For 6 films with (001) faces, the ionisation energy, electron affinity and band gap were calculated with PBE+D3 using CP2K 2026.2, and the results are gathered in the following table. Before these calculations were carried out, the crystal structures had been relaxed with a different method, r2SCAN.

```
crystal       crystal structure                     film  ionisation energy (eV)  electron affinity (eV)  band gap (eV)
SiGeO4(001)                P2_1                   21.1 Å                   7.989                     5.1          2.920
CuAgCl2(001)                  –  11 Å, Cu at the surface                   5.106                     4.9          0.217
AgCl(001)                     –  11 Å, Ag at the surface                   5.596                     4.5          1.116
LiAgCl2(001)                  –  11 Å, Li at the surface                   5.451                     3.4          2.049
NaAgCl2(001)                  –  11 Å, Na at the surface                   4.816                     3.0          1.800
CsGaS2(001)                C2/c                    5.5 Å                   4.770                     1.9          2.877
```

There is a general tendency for the ionisation energy to increase along with the electron affinity: a larger electron affinity usually goes together with a higher ionisation energy. An exception can be seen in CuAgCl2(001) compared with AgCl(001), since CuAgCl2(001) has a larger electron affinity (4.9 eV as opposed to 4.5 eV) but a lower ionisation energy (5.106 eV as opposed to 5.596 eV). Within this set, SiGeO4(001) has the largest electron affinity, at 5.1 eV, whereas CsGaS2(001) has the smallest electron affinity, at 1.9 eV.